Crystals that contain thorium: calculated elastic constant C11 and formation energy

Here we look at 10 crystals that contain thorium. Their elastic constant C11 and formation energy, as listed below, are results of calculations with PET-OMat-S, performed in UPET.

| crystal | structure | C11 (GPa) | formation energy (eV/atom) |
|---|---|---|---|
| ThGa12 | Fm-3m | 43.2 | 0.106 |
| ThMg2 | cubic Laves | 86.4 | 0.011 |
| Th2Ag | I4/mcm | 93.1 | -0.076 |
| ThBi2 | P4/nmm | 96.6 | -0.497 |
| ThFe2 | I4/mmm | 96.9 | 0.330 |
| ThSb2 | P4/nmm | 116.7 | -0.773 |
| Th2BiN2 | I4/mmm | 130.5 | -1.541 |
| ThAs2 | P4/nmm | 155.1 | -1.038 |
| ThNi5 | P6/mmm | 245.9 | -0.407 |
| ThRu2Si2 | I4/mmm | 278.4 | -0.929 |

Broadly speaking, the formation energy decreases as the elastic constant C11 increases in this set, so that a higher elastic constant C11 generally means a lower formation energy. The trend does not hold for ThFe2 and ThMg2. Although the elastic constant C11 of ThFe2 is higher (96.9 GPa compared with 86.4 GPa), its formation energy of 0.330 eV/atom is higher than the 0.011 eV/atom of ThMg2. The formation energy ranges from -1.541 eV/atom for Th2BiN2 to 0.330 eV/atom for ThFe2.